### Table of mean nearest-neighbour distance and density for crystals of space group Pm-3m

The mean nearest-neighbour distance and density given here for 9 crystals of space group Pm-3m are calculated values (PBEsol+D3(BJ), GPAW). Mean atomic masses were computed from the formula of each crystal and are not results of the calculations.

```
crystal  mean atomic mass (u)  mean nearest-neighbour distance (Å)  density (g/cm³)
CeB6                    29.28                                1.807            5.074
LaB6                    29.11                                1.833            4.897
Cu3IO                   66.71                                2.229            7.937
Ga4C                    58.18                                2.311            6.212
S                       32.06                                2.515            3.346
Ca3AuN                  66.24                                2.548            5.277
Ca3BiN                  68.64                                2.589            5.215
Se                      78.97                                2.754            6.276
Sn                     118.71                                2.988            7.388
```

Crystals with a higher density tend to have a higher mean atomic mass, although not without exception. One deviation concerns Cu3IO and Se: with 7.937 g/cm³ against 6.276 g/cm³, Cu3IO has the higher density, yet its mean atomic mass, 66.71 u, is lower than the 78.97 u of Se.

Since density is mean atomic mass over volume per atom, Se is less dense than Cu3IO despite its heavier atoms: they take up more room (20.9 Å³ against 14.0 Å³). Of the crystals in the table, Cu3IO has the highest density (7.937 g/cm³) and S the lowest density (3.346 g/cm³).